Table of formation energy and mean nearest-neighbour distance for crystals of space group R3

Here we collect the formation energy and mean nearest-neighbour distance of 14 crystals of space group R3. The values come from calculations with SevenNet-l3i5, run in SevenNet. The formula alone gives the mean atomic mass. No calculation is needed for it.

```
crystal,formation energy (eV/atom),mean atomic mass (u),mean nearest-neighbour distance (Å)
ScGa2InO6,-2.16,40,1.999
ScAl2GaO6,-2.81,26,1.915
KLiTaNbO6,-2.53,42,2.014
Ge3Sn3N8,0.19,49,1.911
NaTa2HO6,-2.21,48,1.837
Na3LiNb4O12,-2.42,32,1.994
Co8Si7Ge,-0.58,46,2.327
Sc3GaO6,-3.07,30,2.027
NaLi3Nb4O12,-2.45,30,1.961
Fe4Si3Ge,-0.43,48,2.315
GaIn3O6,-1.61,51,2.077
Co3RuSi4,-0.59,49,2.342
Mg5ZnS6,-1.32,32,2.423
Zn3Al2S6,-0.93,40,2.281
```

Ge3Sn3N8 has the highest formation energy in the table, 0.19 eV/atom. Sc3GaO6 has the lowest, -3.07 eV/atom. The mean atomic mass tends to follow the formation energy. When the formation energy is higher, the mean atomic mass is mostly higher. Co8Si7Ge and GaIn3O6 break the pattern. The formation energy is -0.58 eV/atom for Co8Si7Ge and -1.61 eV/atom for GaIn3O6. The mean atomic mass is 46 u for Co8Si7Ge and 51 u for GaIn3O6, so that of Co8Si7Ge is lower. Among these crystals, 8 contain oxygen. Their mean formation energy is -2.41 eV/atom. For the rest it is -0.61 eV/atom.